The degree of spin polarisation near the Fermi level and formation energy of crystals of four elements

Here are 18 crystals of four elements with their degree of spin polarisation near the Fermi level and formation energy. None of these numbers were measured. They come from PBE calculations run in Quantum ESPRESSO. The mean atomic mass is not a calculated result. It follows directly from each formula.

```json
[
  {"crystal": "RbMnCuN2", "structure": "P-4m2", "mean atomic mass (u)": 46.39, "degree of spin polarisation (%)": 91.44, "formation energy (eV/atom)": 0.11},
  {"crystal": "MnFeNiPd", "structure": "Ama2", "mean atomic mass (u)": 68.97, "degree of spin polarisation (%)": 64.80, "formation energy (eV/atom)": -0.01},
  {"crystal": "MnAlInCu", "structure": "P4mm", "mean atomic mass (u)": 65.07, "degree of spin polarisation (%)": 11.47, "formation energy (eV/atom)": -0.02},
  {"crystal": "Ga2Fe3Co3Ni2", "structure": "P4mm", "mean atomic mass (u)": 60.12, "degree of spin polarisation (%)": 45.26, "formation energy (eV/atom)": -0.14},
  {"crystal": "CrMoSiGe", "structure": "P2_1", "mean atomic mass (u)": 62.17, "degree of spin polarisation (%)": 20.97, "formation energy (eV/atom)": -0.15},
  {"crystal": "Mn6NiIrN2", "structure": "Fm-3m", "mean atomic mass (u)": 60.86, "degree of spin polarisation (%)": 28.42, "formation energy (eV/atom)": -0.16},
  {"crystal": "V4CoNiPt2", "structure": "Pm", "mean atomic mass (u)": 88.94, "degree of spin polarisation (%)": 11.10, "formation energy (eV/atom)": -0.28},
  {"crystal": "Co2Pd4SiGe2", "structure": "Pm", "mean atomic mass (u)": 79.65, "degree of spin polarisation (%)": 48.57, "formation energy (eV/atom)": -0.37},
  {"crystal": "CoPbSO", "structure": "Cmcm", "mean atomic mass (u)": 78.55, "degree of spin polarisation (%)": 96.17, "formation energy (eV/atom)": -0.52},
  {"crystal": "V3GeS4O", "structure": "P-6m2", "mean atomic mass (u)": 41.08, "degree of spin polarisation (%)": 69.92, "formation energy (eV/atom)": -0.59},
  {"crystal": "CdCuC2O6", "structure": "R-3", "mean atomic mass (u)": 29.60, "degree of spin polarisation (%)": 99.80, "formation energy (eV/atom)": -1.17},
  {"crystal": "Zr2HfCrN4", "structure": "R3m", "mean atomic mass (u)": 58.62, "degree of spin polarisation (%)": 23.88, "formation energy (eV/atom)": -1.41},
  {"crystal": "HfTiVN3", "structure": "Imm2", "mean atomic mass (u)": 53.22, "degree of spin polarisation (%)": 15.94, "formation energy (eV/atom)": -1.46},
  {"crystal": "ZrTi3VN5", "structure": "I4mm", "mean atomic mass (u)": 35.58, "degree of spin polarisation (%)": 12.43, "formation energy (eV/atom)": -1.54},
  {"crystal": "SrFe2PbO6", "structure": "P4/mmm", "mean atomic mass (u)": 50.25, "degree of spin polarisation (%)": 18.50, "formation energy (eV/atom)": -1.57},
  {"crystal": "SrCaRuO4", "structure": "I4mm", "mean atomic mass (u)": 41.82, "degree of spin polarisation (%)": 10.10, "formation energy (eV/atom)": -2.08},
  {"crystal": "Sr2MnCrO6", "structure": "P4/mmm", "mean atomic mass (u)": 37.82, "degree of spin polarisation (%)": 99.77, "formation energy (eV/atom)": -2.31},
  {"crystal": "Ba2ZrRuO6", "structure": "Fm-3m", "mean atomic mass (u)": 56.29, "degree of spin polarisation (%)": 98.73, "formation energy (eV/atom)": -2.54}
]
```

At the top for degree of spin polarisation near the Fermi level stands CdCuC2O6, with 99.80 %. At the bottom stands SrCaRuO4, with 10.10 %. Does the degree of spin polarisation near the Fermi level follow the mean atomic mass here? Not in any clear way.

The 7 crystals that contain oxygen have a mean degree of spin polarisation near the Fermi level of 70.43 %. The others average 34.03 %. By mean atomic mass, Co2Pd4SiGe2 and CoPbSO are almost twins, at 79.65 u and 78.55 u. By degree of spin polarisation near the Fermi level they are not. It is 48.57 % for Co2Pd4SiGe2 and 96.17 % for CoPbSO.